## Computed band gap, density and mean nearest-neighbour distance for a set of crystals of space group Cmcm that contain magnesium

Listed below are 10 crystals of space group Cmcm that contain magnesium together with their band gap, density and mean nearest-neighbour distance, as calculated with PBE in GPAW.

```
crystal   band gap (eV)  density (g/cm³)  mean nearest-neighbour distance (Å)
Mg2Cd              0.00            4.114                               3.0725
Li2Mg              0.00            1.034                               2.9385
MgSeO4             2.97            3.628                               1.7292
YMgGe              0.00            4.555                               2.8706
MgCdHF3            4.14            4.141                               1.9196
MgAl2Cu            0.00            3.532                               2.5466
MgTi2O5            2.80            3.558                               1.9017
MgMn2Se3           0.53            5.163                               2.6961
CaMgF4             5.79            2.829                               2.0630
Mg                 0.00            1.769                               3.1761
```

The band gap and the mean nearest-neighbour distance broadly run against each other: where the band gap is larger, the mean nearest-neighbour distance is usually smaller. One exception is CaMgF4: its band gap of 5.79 eV is larger than that of MgSeO4 (2.97 eV), but its mean nearest-neighbour distance, 2.0630 Å, is larger than the 1.7292 Å of MgSeO4. One should expect the volumes from PBE to be slightly larger than measured ones. The densities are then slightly too low.